Ionisation energy, band gap and electron affinity of films with (100) faces

For 6 films with (100) faces, we calculated the ionisation energy, band gap and electron affinity with revPBE, using SIESTA. The results are collected in the following table.

```
crystal	crystal structure	film	ionisation energy (eV)	band gap (eV)	electron affinity (eV)
HfO2(100)	P4_2/nmc	7.2 Å	5.8	3.9	1.9
Nb2O5(100)	C2/m	6.5 Å	5.5	1.8	3.7
Si3Sn(100)	Pmma	7.9 Å, H-capped	4.6	1.1	3.6
YTaO4(100)	I-4m2	4.0 Å	6.6	4.3	2.3
CdBiS2Br(100)	C2/m	13.2 Å	4.9	0.8	4.1
TiO2(100)	C2/m	11.7 Å	7.3	2.8	4.5
```

In most cases, the crystal with the higher ionisation energy also has the larger band gap. This does not hold for CdBiS2Br(100) and Si3Sn(100). The ionisation energy of CdBiS2Br(100) is higher (4.9 eV against 4.6 eV), but its band gap of 0.8 eV is smaller than the 1.1 eV of Si3Sn(100). The band gap is largest for YTaO4(100) (4.3 eV) and smallest for CdBiS2Br(100) (0.8 eV).